Calculated density of states near the Fermi level and work function for films with (111) faces

The table lists the density of states near the Fermi level and work function of 7 films with (111) faces, calculated with r2SCAN in VASP. Before these calculations, the structures were relaxed with PBEsol.

| crystal | crystal structure | film | DOS within 0.2 eV of the Fermi level (states/eV per atom) | work function (eV) |
|---|---|---|---|---|
| Ru3Sb(111) | Cu3Au type | 9.0 Å | 1.532 | 4.491 |
| IrSn2(111) | fluorite | 3.7 Å | 0.372 | 4.377 |
| W(111) | Pm-3n | 4.0 Å | 1.410 | 4.602 |
| Au(111) | bcc | 17.8 Å | 0.275 | 4.973 |
| NiSi2(111) | fluorite | 9.3 Å | 0.270 | 4.540 |
| Nb(111) | bcc | 8.5 Å | 1.256 | 3.724 |
| TiAl3(111) | – | 9 Å, Al at the surface | 0.373 | 4.415 |

At 4.973 eV, the work function of Au(111) is the largest in the table. At 3.724 eV, that of Nb(111) is the smallest. Knowing the density of states near the Fermi level of a crystal in this table says little about its work function.